Computed band gap, mean nearest-neighbour distance and density for crystals that contain antimony

Here are the band gap, mean nearest-neighbour distance and density I calculated for 11 crystals that contain antimony, using MS2 as implemented in GPAW 26.7.0. The mean atomic mass follows from the formula of each crystal and is not one of the calculated results.

| crystal | structure | mean atomic mass (u) | band gap (eV) | mean nearest-neighbour distance (Å) | density (g/cm³) |
|---|---|---|---|---|---|
| CsK2Sb | Heusler | 83.22 | 1.563 | 3.7376 | 3.44 |
| YSb | CsCl type | 105.33 | 0.000 | 3.2607 | 6.55 |
| Na3Sb | Fm-3m | 47.68 | 1.009 | 3.2236 | 3.07 |
| GaInSb2 | R3m | 107.02 | 0.000 | 2.6889 | 5.66 |
| AlSb | zinc blende | 74.37 | 1.516 | 2.6688 | 4.22 |
| GaSb | zinc blende | 95.74 | 0.427 | 2.6459 | 5.57 |
| MgGeSbAs | I2_12_12_1 | 73.40 | 0.747 | 2.5495 | 4.40 |
| Ga2SbAs | P3m1 | 84.03 | 0.000 | 2.5144 | 5.42 |
| Ga3SbAs2 | P3m1 | 80.13 | 0.000 | 2.4889 | 5.36 |
| B4Sb2AsP | I-42m | 49.08 | 1.021 | 2.0672 | 5.43 |
| GaB2SbN4 | Amm2 | 33.64 | 0.000 | 1.7050 | 5.75 |

YSb comes out with the highest density in the table (6.55 g/cm³), and Na3Sb with the lowest density (3.07 g/cm³). The band gap tends to move opposite to the density, in the sense that crystals whose density is higher mostly have a smaller band gap. GaSb and Ga3SbAs2 go against the trend. With a density of 5.57 g/cm³, GaSb lies above Ga3SbAs2 at 5.36 g/cm³, while its band gap is larger, at 0.427 eV against 0.000 eV. Among the crystals that contain gallium, of which there are 5, the mean density comes to 5.55 g/cm³. The other crystals have a mean of 4.52 g/cm³. Ga3SbAs2 and B4Sb2AsP have nearly the same density, 5.36 g/cm³ and 5.43 g/cm³, yet their band gaps differ clearly, at 0.000 eV and 1.021 eV.